# Crystals that contain titanium, minimum direct gap and effective electron mass

The following 7 crystals that contain titanium are listed with their minimum direct gap and effective electron mass, as calculated in GPAW with MS2. All crystal structures come from a prior relaxation with PBE. Mean atomic mass is fixed by the formula and is not a calculated quantity.

| crystal | mean atomic mass (u) | minimum direct gap (eV) | electron mass (mₑ) |
|---|---|---|---|
| Ba2TiPbO6 (Amm2) | 62.6 | 1.4 | 0.68 |
| TiSiO4 (Cmmm) | 23.3 | 1.5 | 0.86 |
| ZrTi2SnO8 (Imm2) | 36.1 | 2.2 | 0.78 |
| HfTi2SnO8 (Imm2) | 43.4 | 2.2 | 0.79 |
| TiGeO3 (Amm2) | 33.7 | 2.6 | 1.59 |
| Ba2TiSnO6 (Amm2) | 53.7 | 2.8 | 0.43 |
| TiO2 (Fd-3m) | 26.6 | 3.7 | 1.01 |

Effective electron mass ranges from 0.43 mₑ for Ba2TiSnO6 to 1.59 mₑ for TiGeO3. Crystals with a higher mean atomic mass mostly have a smaller effective electron mass. Against the tendency: mean atomic mass 33.7 u for TiGeO3 and 23.3 u for TiSiO4, effective electron mass 1.59 mₑ and 0.86 mₑ. The effective electron mass of TiGeO3 is thus larger despite its higher mean atomic mass. The 3 crystals that contain tin have a mean effective electron mass of 0.67 mₑ, the others one of 1.04 mₑ.